The 7 crystals of space group P3m1 in the table below are compared by their Fermi velocity, density, mean nearest-neighbour distance and formation energy. Every entry is a calculated value, obtained with PBE as implemented in GPAW 26.7.0.

| crystal | mean Fermi velocity (×10⁵ m/s) | density (g/cm³) | mean nearest-neighbour distance (Å) | formation energy (eV/atom) |
|---|---|---|---|---|
| AuPdSnSb | 8.4 | 10.1 | 2.7956 | -0.31 |
| ZrHfCN | 5.1 | 9.9 | 2.3061 | -1.21 |
| TaGeSnC | 4.3 | 8.6 | 2.2317 | 0.66 |
| CoNiCu2 | 3.1 | 8.9 | 2.4876 | 0.06 |
| HfNbN2 | 2.8 | 8.8 | 2.0567 | -0.95 |
| TaVC | 2.6 | 10.7 | 2.1005 | -0.53 |
| TiNbC | 2.5 | 6.2 | 2.1532 | -0.59 |

There is a general tendency for the Fermi velocity to be higher where the mean nearest-neighbour distance is larger. The trend fails for TiNbC against HfNbN2: TiNbC leads in mean nearest-neighbour distance (2.1532 Å against 2.0567 Å), but its Fermi velocity is lower (2.5 ×10⁵ m/s against 2.8 ×10⁵ m/s). Among these crystals, AuPdSnSb has the largest mean nearest-neighbour distance, at 2.7956 Å, and HfNbN2 the smallest, at 2.0567 Å.